We calculated the volume per atom, band gap, bulk modulus and Poisson's ratio for 17 crystals of space group R-3m, using rev-vdW-DF2 in VASP, and collected the results in the table that follows.

<table>
<tr><th>crystal</th><th>volume per atom (Å³)</th><th>band gap (eV)</th><th>bulk modulus (GPa)</th><th>Poisson's ratio</th></tr>
<tr><td>SnPbCl4</td><td>30.027</td><td>2.3</td><td>18.51</td><td>0.317</td></tr>
<tr><td>SnPbBr4</td><td>34.724</td><td>2.1</td><td>15.68</td><td>0.305</td></tr>
<tr><td>SnPbI4</td><td>41.650</td><td>1.9</td><td>13.89</td><td>0.285</td></tr>
<tr><td>MnBr2</td><td>26.506</td><td>1.2</td><td>21.84</td><td>0.281</td></tr>
<tr><td>CaCl2</td><td>27.305</td><td>5.1</td><td>19.34</td><td>0.269</td></tr>
<tr><td>MgGa2Se4</td><td>24.476</td><td>0.2</td><td>33.58</td><td>0.269</td></tr>
<tr><td>Sb4Se3</td><td>28.234</td><td>0.0</td><td>41.30</td><td>0.264</td></tr>
<tr><td>MgCl2</td><td>22.149</td><td>5.4</td><td>24.14</td><td>0.263</td></tr>
<tr><td>La2GeCl2</td><td>30.352</td><td>0.4</td><td>26.86</td><td>0.257</td></tr>
<tr><td>AlSiSe</td><td>23.579</td><td>1.1</td><td>38.32</td><td>0.251</td></tr>
<tr><td>Sb2Se3</td><td>27.049</td><td>0.0</td><td>38.55</td><td>0.244</td></tr>
<tr><td>Bi2Te2S</td><td>31.651</td><td>0.2</td><td>31.73</td><td>0.244</td></tr>
<tr><td>As4Se3</td><td>22.748</td><td>0.0</td><td>47.06</td><td>0.243</td></tr>
<tr><td>Sb2Te3</td><td>32.663</td><td>0.0</td><td>34.63</td><td>0.242</td></tr>
<tr><td>As2Te2Se</td><td>26.563</td><td>0.3</td><td>38.23</td><td>0.236</td></tr>
<tr><td>As3P</td><td>20.868</td><td>0.0</td><td>49.77</td><td>0.223</td></tr>
<tr><td>Ge2SeS</td><td>21.080</td><td>0.0</td><td>62.96</td><td>0.202</td></tr>
</table>

Looking across the table, a higher Poisson's ratio tends to come with a lower bulk modulus. The tendency does not hold for every pair. Sb4Se3 has the higher Poisson's ratio (0.264 against 0.244 for Bi2Te2S), yet its bulk modulus of 41.30 GPa is higher than that of Bi2Te2S, at 31.73 GPa. Take SnPbCl4 0.317, SnPbBr4 0.305, SnPbI4 0.285: only one element changes, down its group, and the Poisson's ratio drops steadily along the way. If you split the table, the 3 crystals that contain lead come to a mean Poisson's ratio of 0.302, and the rest to 0.249. Of all the crystals here, the Poisson's ratio is highest for SnPbCl4 (0.317) and lowest for Ge2SeS (0.202).